Let's start with the table. It has 12 point defects in crystals that contain silicon, and the substitution energy and density of states near the Fermi level for each come from calculations with r2SCAN in the unnamed code.

\begin{tabular}{lrrrr}
\hline
crystal & crystal structure & defect & substitution energy (eV) & DOS within 0.4 eV of the Fermi level (states/eV per atom) \\
\hline
Ni4Si3Ge & R3 & Al-doped, cell of 32 atoms & -1.719 & 0.34 \\
Ti2Si3Ge & P2 & As-doped, cell of 36 atoms & -0.375 & 0.32 \\
NbPt2Si3 & Pmc2\_1 & Ti-doped, cell of 24 atoms & 0.166 & 0.33 \\
LaCu2Si2 & I4/mmm & Co-doped, cell of 25 atoms & 0.207 & 0.34 \\
Si3Sn2 & R-3m & Sb-doped, cell of 30 atoms & 0.379 & 0.16 \\
Sr2Ni2SiGe & Pmm2 & Ga-doped, cell of 24 atoms & 0.470 & 0.77 \\
NiSi2 & fluorite & Ag-doped, cell of 24 atoms & 0.718 & 0.21 \\
Si4Ge3SnC2 & Cm & Sb-doped, cell of 30 atoms & 1.002 & 0.08 \\
PtSi & Pnma & Cu-doped, cell of 32 atoms & 1.614 & 0.25 \\
Ti2NbSi2 & P4/mbm & Mn-doped, cell of 30 atoms & 1.661 & 0.49 \\
CoNi3Si8 & Cmmm & Cu-doped, cell of 24 atoms & 2.123 & 0.22 \\
Ca5Si3 & I4/mcm & Ni-doped, cell of 32 atoms & 2.285 & 0.41 \\
\hline
\end{tabular}

The density of states near the Fermi level spans from 0.08 states/eV per atom for Sb-doped Si4Ge3SnC2 up to 0.77 states/eV per atom for Ga-doped Sr2Ni2SiGe. Substitution energy and density of states near the Fermi level don't seem to be connected in any clear way for these crystals.

All defects here carry no charge. Their energies assume that atoms are exchanged with the pure elements.